Mean nearest-neighbour distance, entropy at 298 K and heat capacity at 300 K of crystals that contain sulfur

The table lists the mean nearest-neighbour distance, entropy at 298 K and heat capacity at 300 K of 13 crystals that contain sulfur, calculated with LDA in VASP. The mean atomic mass requires no calculation beyond the formula, so it is not a computed result.

| crystal | structure | mean nearest-neighbour distance (Å) | mean atomic mass (u) | entropy at 298 K (J/(K·mol of atoms)) | isobaric heat capacity at 300 K (J/(K·mol of atoms)) |
|---|---|---|---|---|---|
| Ba2SeS | P4/mmm | 3.1930 | 96 | 42.0 | 24.62 |
| BaS | rock salt | 3.1531 | 85 | 38.7 | 24.32 |
| CdS | zinc blende | 2.4998 | 72 | 35.6 | 23.02 |
| CdZnS2 | P-4m2 | 2.3576 | 60 | 32.1 | 22.76 |
| SrS | rock salt | 2.9572 | 60 | 33.1 | 23.91 |
| ZnS | zinc blende | 2.2978 | 49 | 28.6 | 22.41 |
| K4SeS | P4/mmm | 3.1552 | 45 | 40.5 | 24.82 |
| NaYS2 | R-3m | 2.7373 | 44 | 29.5 | 23.55 |
| ScS | rock salt | 2.5540 | 39 | 25.7 | 22.93 |
| K2S | antifluorite | 3.1179 | 37 | 38.1 | 24.63 |
| MgS | rock salt | 2.5663 | 28 | 24.7 | 22.84 |
| Na2S | antifluorite | 2.7623 | 26 | 30.8 | 24.01 |
| Li2S | antifluorite | 2.4129 | 15 | 18.9 | 20.94 |

Of the crystals in the table, K4SeS has the highest heat capacity at 300 K at 24.82 J/(K·mol of atoms), and Li2S has the lowest, at 20.94 J/(K·mol of atoms). On the whole, the mean nearest-neighbour distance and the heat capacity at 300 K rise together: where the mean nearest-neighbour distance is larger, the heat capacity at 300 K is mostly higher too. The trend does not hold everywhere. Compared with CdS, MgS has a larger mean nearest-neighbour distance (2.5663 Å against 2.4998 Å), but its heat capacity at 300 K is lower (22.84 J/(K·mol of atoms) against 23.02 J/(K·mol of atoms)). Along Li2S 20.94 J/(K·mol of atoms), Na2S 24.01 J/(K·mol of atoms), K2S 24.63 J/(K·mol of atoms), one element changes down a single group, and each step brings a larger value of the heat capacity at 300 K.